### Results for crystals of two elements: mean nearest-neighbour distance and Young's modulus

VASP was used with SG4 to calculate the mean nearest-neighbour distance and Young's modulus of 15 crystals of two elements. The table gives the results.

```
crystal     structure  mean nearest-neighbour distance (Å)  Young's modulus (GPa)
Be2C     antifluorite                                 1.87                  517.7
W3Mo            Fm-3m                                 2.73                  392.5
WMo         CsCl type                                 2.72                  375.1
WMo3            Fm-3m                                 2.72                  349.6
ReO3        ReO3 type                                 1.88                  336.8
SnO2           rutile                                 2.07                  227.3
TeO3             R-3c                                 1.93                  225.5
Mg2C     antifluorite                                 2.35                  194.8
SnO2             Pbca                                 2.05                  187.0
SnO2         I4_1/amd                                 2.07                  135.3
InAs      zinc blende                                 2.63                   66.7
InO            I4/mmm                                 2.20                   60.2
InSb      zinc blende                                 2.82                   52.0
HgS       zinc blende                                 2.55                   42.9
HgSe      zinc blende                                 2.66                   38.8
```

For Be2C, the Young's modulus is 517.7 GPa. No other crystal here reaches that. At the other end stands HgSe, with 38.8 GPa. No clear trend links the Young's modulus to the mean nearest-neighbour distance in these crystals. Of the crystals listed, 3 contain molybdenum. Their Young's modulus averages 372.4 GPa, against 173.8 GPa for the others.